## Table of Young's modulus and Debye temperature for crystals that contain calcium

Calculated quantities: Young's modulus and Debye temperature. Set: 13 crystals that contain calcium. Method: MACE-MPA-0. Program: MACE.

\begin{tabular}{lrr}
\hline
crystal & Young's modulus (GPa) & elastic Debye temperature (K) \\
\hline
Ca5MgSe6 (Cm) & 16.3 & 149 \\
Ca8MgCdSe10 (P3m1) & 36.1 & 213 \\
Ca8Bi3PO2 (Amm2) & 72.7 & 282 \\
CaZnCu4 (P-6m2) & 92.7 & 315 \\
CaZnO2 (P3m1) & 64.7 & 339 \\
BaCaRu2O6 (Fm-3m) & 152.0 & 432 \\
BaCa3O4 (C2/m) & 128.7 & 463 \\
CaAl2 (cubic Laves) & 99.1 & 486 \\
BaCaZr2O6 (Cmcm) & 199.2 & 526 \\
CaCeZr2O7 (Imma) & 192.5 & 528 \\
Ca10ZnCdO12 (C2/m) & 151.9 & 544 \\
Ca2ZrHfO6 (P4/mmm) & 214.8 & 548 \\
CaHfAl2O6 (P4/mmm) & 291.6 & 671 \\
\hline
\end{tabular}

The largest value of Young's modulus is found for CaHfAl2O6, the smallest for Ca5MgSe6. The two values are 291.6 GPa and 16.3 GPa. On the whole, Young's modulus follows Debye temperature. Entries with a higher Debye temperature mostly show a higher Young's modulus.

Compare CaAl2 (Debye temperature 486 K, Young's modulus 99.1 GPa) with BaCaRu2O6 (Debye temperature 432 K, Young's modulus 152.0 GPa). Here the crystal with the higher Debye temperature has the lower Young's modulus. Splitting the table into the 9 crystals that contain oxygen and the remainder gives mean Young's moduli of 163.1 GPa and 61.0 GPa, respectively.